Calculated values of electron–phonon coupling constant, bulk modulus and Drude plasma energy are given below for 8 crystals of space group Amm2 that contain germanium. All were obtained with PBEsol using the unnamed plane-wave code.

| crystal | electron–phonon coupling λ | bulk modulus (GPa) | Drude plasma energy (eV) |
|---|---|---|---|
| Mo2Si3Ge | 0.1 | 209.2 | 2.3 |
| WMoSi2Ge2 | 0.1 | 205.5 | 2.4 |
| W2Si3Ge | 0.1 | 222.0 | 2.7 |
| La2SiGe | 0.4 | 69.5 | 3.3 |
| VWSi2Ge2 | 0.2 | 188.8 | 3.7 |
| TaWSi2Ge2 | 0.2 | 194.0 | 4.4 |
| V2Si3Ge | 0.2 | 174.8 | 4.7 |
| Ta2Si3Ge | 0.3 | 185.0 | 5.6 |

- The highest bulk modulus in the table is found for W2Si3Ge (222.0 GPa), the lowest for La2SiGe (69.5 GPa).
- Where the electron–phonon coupling constant is larger, the bulk modulus is, as a rule, lower.
- An exception is formed by Ta2Si3Ge and V2Si3Ge: the electron–phonon coupling constant of Ta2Si3Ge (0.3) is larger than that of V2Si3Ge (0.2), yet its bulk modulus (185.0 GPa) is higher than that of V2Si3Ge (174.8 GPa).